For each of 7 crystals of three elements, band gap and effective electron mass are given. These were obtained with PBE, run in ABINIT.

| crystal | structure | band gap (eV) | electron mass (mₑ) |
|---|---|---|---|
| Al3Ga2As5 | R3m | 0.85 | 0.060 |
| YScO3 | P6_3/mmc | 3.23 | 0.930 |
| LaCuO2 | R-3m | 2.49 | 0.804 |
| KInSe2 | I-42d | 1.40 | 0.281 |
| CuScO2 | R-3m | 2.23 | 0.713 |
| NaAgCl2 | P3m1 | 2.13 | 0.395 |
| GeSnO4 | P-42_1m | 0.70 | 0.174 |

At 3.23 eV, the band gap of YScO3 is the largest in the table. The smallest is that of GeSnO4, at 0.70 eV. A tendency is seen: as the effective electron mass rises, the band gap mostly rises with it. The trend is not followed by GeSnO4 and Al3Ga2As5. The effective electron mass of GeSnO4 is larger (0.174 mₑ, against 0.060 mₑ for Al3Ga2As5), while the band gap of GeSnO4, at 0.70 eV, is smaller than the 0.85 eV of Al3Ga2As5.